Band gap, effective hole mass and maximum atomic spin moment, crystals that contain oxygen

Listed below are 6 crystals that contain oxygen. Their band gap, effective hole mass and maximum atomic spin moment were calculated in CP2K with LDA. Structures were relaxed beforehand with PBEsol.

| crystal | band gap (eV) | hole mass (mₑ) | max. spin moment of an atom (μB) |
|---|---|---|---|
| InFe3O6 (R3) | 0.6 | 1.8 | 3.9 |
| ZnCoSiO4 (Imma) | 0.3 | 3.7 | 2.6 |
| ZnCr2O4 (I4_1/amd) | 1.1 | 2.4 | 2.9 |
| ZrTiMn2O6 (R3) | 0.4 | 2.1 | 4.7 |
| Mn2SeSO8 (Amm2) | 0.5 | 1.1 | 4.8 |
| La2ScFeO6 (R-3) | 0.4 | 1.1 | 4.1 |

Mostly, a crystal with a larger effective hole mass has a smaller maximum atomic spin moment. For ZrTiMn2O6 the effective hole mass is larger than for InFe3O6 (2.1 mₑ, 1.8 mₑ), but the maximum atomic spin moment is larger (4.7 μB, 3.9 μB).